Table of formation energy and volume per atom for crystals of space group Cmcm

This report covers 13 crystals of space group Cmcm. For each of them I calculated the formation energy and volume per atom with PET-OMat-S in UPET 0.3.1, and the table gives the values.

| crystal | formation energy (eV/atom) | volume per atom (Å³) |
|---|---|---|
| Zr3ZnN | −0.938 | 17.3 |
| ScZnPt | −0.938 | 17.5 |
| ScGe | −0.831 | 19.3 |
| LaCoGe2 | −0.682 | 19.5 |
| Cs2PdAs2 | −0.500 | 35.8 |
| Na2AuSb | −0.466 | 26.4 |
| CoNi2Si6 | −0.411 | 13.0 |
| CuS | −0.200 | 17.0 |
| Th3Tl5 | −0.159 | 28.9 |
| VGa | −0.119 | 14.3 |
| Ag2S | −0.073 | 22.8 |
| AgAu2 | −0.063 | 17.9 |
| Au2SiP2 | 0.123 | 20.0 |

Cs2PdAs2 comes out with the largest volume per atom in the table, 35.8 Å³, while the smallest volume per atom, 13.0 Å³, belongs to CoNi2Si6. In this table, the formation energy and the volume per atom show no clear connection.